**Calculated values: minimum direct gaps of crystals that contain oxygen**

The following 8 crystals that contain oxygen are shown with minimum direct gaps. The calculations used SCAN and were run in VASP 6.6.1. The structures were relaxed with PBE before these calculations. The mean atomic mass is not a calculated result. It follows from the formula.

| crystal | mean atomic mass (u) | minimum direct gap (eV) |
|---|---|---|
| La2ZnO4 (Cmce) | 58.2 | 2.6 |
| Sr2ScTaO6 (Pmm2) | 49.7 | 1.9 |
| ZrSnO4 (Pc) | 45.7 | 3.4 |
| KPd2O3 (R-3m) | 50.0 | 0.8 |
| La2ScGaO6 (P4/mmm) | 48.8 | 3.4 |
| ZrSiO4 (R-3m) | 30.6 | 4.3 |
| HfSi2O6 (C222) | 36.7 | 5.5 |
| Zr3GeO8 (P2/m) | 39.5 | 2.7 |

A higher mean atomic mass goes with a smaller minimum direct gap in most cases here. Not every pair fits. For La2ScGaO6 the mean atomic mass is 48.8 u, for Zr3GeO8 it is 39.5 u, so La2ScGaO6 has the higher mean atomic mass. Its minimum direct gap, 3.4 eV, is still larger than that of Zr3GeO8, 2.7 eV. At 5.5 eV, the minimum direct gap of HfSi2O6 is the largest here. The minimum direct gap of KPd2O3, 0.8 eV, is the smallest.